Please find below the net spin moment per atom, volume per atom and formation energy of 13 crystals that contain ruthenium, which I calculated with PBE in VASP.

| crystal | net moment per atom (μB) | volume per atom (Å³) | formation energy (eV/atom) |
|---|---|---|---|
| La3Fe2Ru6C6 (Fmmm) | 0.0 | 12.8 | −0.08 |
| Sr2HfRuO6 (P4/mmm) | 0.2 | 13.4 | −2.57 |
| TiRuGe2O8 (Imm2) | 0.2 | 10.3 | −1.78 |
| Ba2RuO4 (I4/mmm) | 0.2 | 15.7 | −2.02 |
| MnRu3Sn6 (P-4c2) | 0.0 | 19.5 | −0.04 |
| VRu (CsCl type) | 0.3 | 13.5 | −0.22 |
| Ba2RuSnO6 (C2/m) | 0.2 | 14.3 | −1.87 |
| VRuC (Pmma) | 0.0 | 10.5 | −0.06 |
| Ti3Fe2RuGe3 (Ima2) | 0.0 | 14.1 | −0.58 |
| Ti2V2Co5Ru3 (P6_3/mmc) | 0.5 | 13.3 | −0.05 |
| Nb2MnRu5C2 (P4/mbm) | 0.0 | 12.8 | −0.04 |
| MnPd2Ru (Pmmm) | 0.9 | 14.6 | 0.06 |
| MgV4Ru (I4/mcm) | 0.0 | 16.2 | 0.44 |

The highest formation energy belongs to MgV4Ru (0.44 eV/atom), and the lowest formation energy to Sr2HfRuO6 (−2.57 eV/atom). As far as this table shows, the volume per atom gives no clear indication of the formation energy.

For Sr2HfRuO6 and Ti2V2Co5Ru3, the volume per atom hardly differs (13.4 Å³ against 13.3 Å³), while the formation energy differs clearly (−2.57 eV/atom against −0.05 eV/atom). Taking separately the 4 crystals that contain oxygen, I find a mean formation energy of −2.06 eV/atom, compared with −0.06 eV/atom for the other crystals. PBE usually gives volumes slightly larger than measured, and so densities that are slightly too low.